### Distance to the site's neighbours and substitution energy of tin-doped crystals: calculated values

The following table gives calculated values of the distance to the site's neighbours and substitution energy for 9 tin-doped crystals. All calculations were carried out with PET-OMat-S in UPET.

\begin{tabular}{lrrrr}
\hline
crystal & crystal structure & defect & mean distance to neighbours (Å) & substitution energy (eV) \\
\hline
Na2Mn2SbAs & P4mm & Sn-doped, cell of 24 atoms & 2.665 & 0.500 \\
Zn3Al5 & P2/m & Sn-doped, cell of 32 atoms & 2.959 & 0.683 \\
Ta2O5 & Cmmm & Sn-doped, cell of 28 atoms & 2.070 & 5.931 \\
GaInBAs3 & P3m1 & Sn-doped, cell of 24 atoms & 2.487 & -0.008 \\
AlGaSbAs & Pmm2 & Sn-doped, cell of 32 atoms & 2.761 & 0.635 \\
WN & P6\_3/mmc & Sn-doped, cell of 32 atoms & 2.331 & 3.904 \\
InPd3 & I4/mmm & Sn-doped, cell of 32 atoms & 2.855 & -0.215 \\
Sc2Si2O7 & Fd-3m & Sn-doped, cell of 44 atoms & 2.116 & 6.952 \\
Zr2Ti3N5 & R-3m & Sn-doped, cell of 40 atoms & 2.192 & 6.344 \\
\hline
\end{tabular}

The substitution energy ranged from -0.215 eV for Sn-doped InPd3 to 6.952 eV for Sn-doped Sc2Si2O7. Crystals with a larger distance to the site's neighbours tended to have a lower substitution energy. An exception was found in Sn-doped Zn3Al5 and Sn-doped GaInBAs3. Although the distance to the site's neighbours was larger for Sn-doped Zn3Al5 (2.959 Å) than for Sn-doped GaInBAs3 (2.487 Å), the substitution energy of Sn-doped Zn3Al5 was higher: 0.683 eV against -0.008 eV. Averaged over the 3 crystals that contain arsenic, the substitution energy came to 0.376 eV, against 3.933 eV for the remaining crystals. Only neutral defects were considered, with energies defined for exchange of atoms with the pure elements.